# Crystals of two elements: volume per atom, minimum optical phonon frequency and maximum zone-centre phonon frequency without LO shift

For 7 crystals of two elements, the table reports the volume per atom, minimum optical phonon frequency and maximum zone-centre phonon frequency without LO shift, computed at the PBEsol level in VASP 6.6.1.

| crystal | structure | volume per atom (Å³) | min. optical phonon at Γ (cm⁻¹) | max. phonon at Γ, no LO shift (cm⁻¹) |
|---|---|---|---|---|
| AcH2 | fluorite | 16.588 | 814.56 | 947.5 |
| Ti3Mn | Cu3Au type | 15.161 | 118.66 | 294.1 |
| NbPt | R-3m | 16.012 | 106.59 | 180.9 |
| InAg | C2/m | 20.205 | 66.12 | 160.9 |
| GaS | Pnnm | 20.029 | 65.52 | 388.1 |
| Te8S | C2 | 30.687 | 30.62 | 230.1 |
| Ga3Rh | Cu3Au type | 14.634 | 30.11 | 193.3 |

The values of the minimum optical phonon frequency and of the volume per atom appear unrelated across these crystals. Te8S and Ga3Rh differ little in the minimum optical phonon frequency, at 30.62 cm⁻¹ and 30.11 cm⁻¹, but their volume per atom, 30.687 Å³ and 14.634 Å³, is distinctly different.